Table of gap between filled and empty levels and maximum atomic spin moment for antimony-doped crystals

In this round I calculated gap between filled and empty levels and maximum atomic spin moment for 10 antimony-doped crystals using Quantum ESPRESSO with PBEsol, and I list the values here.

| crystal | crystal structure | defect | gap between filled and empty levels (eV) | max. spin moment of an atom (μB) |
|---|---|---|---|---|
| KMgF3 | cubic perovskite | Sb-doped, cell of 40 atoms | 0.00 | 0.15 |
| SiGeO4 | I-4 | Sb-doped, cell of 30 atoms | 0.63 | 0.18 |
| CaGeN2 | I-42d | Sb-doped, cell of 32 atoms | 0.00 | 0.12 |
| TiMnO3 | R-3 | Sb-doped, cell of 40 atoms | 0.21 | 3.82 |
| Si2SnO6 | C2 | Sb-doped, cell of 36 atoms | 0.54 | 0.18 |
| Ti2SnO6 | C2 | Sb-doped, cell of 36 atoms | 0.26 | 0.14 |
| Cu2GeO4 | I4_1/amd | Sb-doped, cell of 28 atoms | 0.00 | 0.53 |
| SiO2 | P2_1 | Sb-doped, cell of 36 atoms | 0.65 | 0.20 |
| Li2CoCl4 | Cmmm | Sb-doped, cell of 28 atoms | 0.00 | 2.34 |
| GeSnS4 | I-4 | Sb-doped, cell of 30 atoms | 0.22 | 0.11 |

I see no clear relation between maximum atomic spin moment and gap between filled and empty levels in this table. The mean gap between filled and empty levels differs between the two groups, at 0.61 eV for the 3 crystals that contain silicon and 0.10 eV for all others.